For 12 point defects in crystals that contain aluminium we calculated defect formation energy, outward shift of the neighbours and gap between filled and empty levels with LDA, using CP2K, and collected the results in the table.

```
crystal       crystal structure                                                                defect  defect formation energy (eV)  mean outward shift of neighbours (Å)  gap between filled and empty levels (eV)
Al2Ga3Sb4As                Imm2                            Sb vacancy (site 1 of 4), cell of 49 atoms                           3.1                                  -0.2                                     0.000
GaAlAs2                      Cm                            As vacancy (site 4 of 4), cell of 35 atoms                           3.7                                  -0.2                                     0.000
Al5InSb6                     Pm                            Sb vacancy (site 5 of 6), cell of 23 atoms                           3.5                                  -0.2                                     0.000
InAlN2                   Pmn2_1                                   Al-on-In antisite, cell of 32 atoms                          -3.1                                  -0.2                                     1.397
Sc3AlInN5                   R3m                     Al-on-Sc antisite (site 3 of 3), cell of 30 atoms                           2.2                                  -0.1                                     1.062
Al2TeSe                       –                            Se-on-Te antisite, sheet, cell of 36 atoms                          -0.8                                  -0.1                                     1.714
Al2GaInSb4                I-42m                                   Ga-on-Al antisite, cell of 32 atoms                           0.1                                   0.0                                     0.580
Al2Ga3InP3N3               P31m                                   Ga-on-Al antisite, cell of 36 atoms                           1.4                                   0.1                                     0.000
ScAlN2                     R-3m  Sc vacancy, +2% biaxial strain in the (0001) plane, cell of 31 atoms                           9.8                                   0.1                                     0.000
Al2GaAs3                   P3m1                                   As-on-Ga antisite, cell of 24 atoms                           2.0                                   0.1                                     0.043
Al2SbAs                   P-4m2                                   Sb-on-As antisite, cell of 32 atoms                           0.5                                   0.1                                     0.856
AlIn2SbP2                  Imm2                                   In-on-Al antisite, cell of 30 atoms                           0.5                                   0.1                                     0.304
```

The gap between filled and empty levels and the defect formation energy tend to move in opposite directions: a larger gap between filled and empty levels usually comes with a lower defect formation energy. An exception appears with the Al-on-Sc antisite in Sc3AlInN5 (gap between filled and empty levels 1.062 eV, defect formation energy 2.2 eV) and the In-on-Al antisite in AlIn2SbP2 (gap between filled and empty levels 0.304 eV, defect formation energy 0.5 eV): the crystal with the larger gap between filled and empty levels, the Al-on-Sc antisite in Sc3AlInN5, has the higher defect formation energy. The Sc vacancy in ScAlN2 tops the table in defect formation energy with 9.8 eV, while the Al-on-In antisite in InAlN2 comes last with -3.1 eV.